Crystals that contain oxygen: band gap and formation energy

In this section we look at 12 crystals that contain oxygen, whose band gap and formation energy were calculated with PBE in VASP 6.6.1 and are given in the table below.

| crystal | band gap (eV) | formation energy (eV/atom) |
|---|---|---|
| La4PClO4 (C2/m) | 0.97 | −2.9581 |
| Sr2HfSnO6 (Fm-3m) | 3.76 | −2.7979 |
| NaInSi2O6 (C2/c) | 3.48 | −2.3916 |
| Mg3ZnO4 (P2/m) | 2.69 | −2.3740 |
| ZrSiGe2O8 (P2/m) | 1.21 | −2.1773 |
| TaV2MoO6 (R3) | 0.00 | −2.1211 |
| TiCO4 (I4_1/amd) | 2.11 | −1.9967 |
| NaLaSn2O6 (Fm-3m) | 1.30 | −1.9963 |
| Li2IrWO6 (R-3) | 0.00 | −1.7134 |
| ZnCoNiO4 (Imma) | 0.00 | −1.1153 |
| CoPdO2 (R-3m) | 0.00 | −0.8631 |
| Mn3SnO (R-3m) | 0.00 | −0.3189 |

Of the crystals in the table, Mn3SnO has the highest formation energy, −0.3189 eV/atom, and La4PClO4 the lowest, −2.9581 eV/atom. In most cases, a crystal with a larger band gap has a lower formation energy, though this should be read as a tendency rather than a strict rule. The tendency does not hold for Mg3ZnO4 and La4PClO4. With a larger band gap (2.69 eV against 0.97 eV), Mg3ZnO4 still has a higher formation energy (−2.3740 eV/atom against −2.9581 eV/atom). A further exception appears when we compare TiCO4 with ZrSiGe2O8. Although TiCO4 has a larger band gap than ZrSiGe2O8, 2.11 eV as opposed to 1.21 eV, its formation energy is higher, at −1.9967 eV/atom compared with −2.1773 eV/atom.